Values of density and lattice parameter a in crystals of space group Pm-3m

We computed the density and lattice parameter a of 17 crystals of space group Pm-3m at the HSE06 level in the unnamed plane-wave code, and the table gathers the values.

```
crystal,density (g/cm³),a (Å)
Lu3MgO,8.91,4.7224
TaNb3B4,8.67,4.5845
ZrNb3N4,8.17,4.4244
CdPb3S4,7.13,5.8568
Ga4PN3,6.44,4.4939
Sr3PbO4,6.44,5.1646
Cd3PbS4,6.38,5.5933
Y3InO,6.10,4.7661
Pd3RuSi8,5.81,5.6912
Y3GaO,5.69,4.6847
Ga4P3N,5.32,4.9373
Ni3PdSi8,5.11,5.4844
Y4O,5.03,4.9694
Y3AlO,4.91,4.7130
Sr3MgO4,4.68,4.9962
Sc4O,3.43,4.5617
Ca3SiO,2.62,4.7024
```

We find no clear relation between the density and the lattice parameter a in this table. The 3 crystals that contain silicon have a mean density of 4.51 g/cm³, compared with 6.24 g/cm³ for the rest.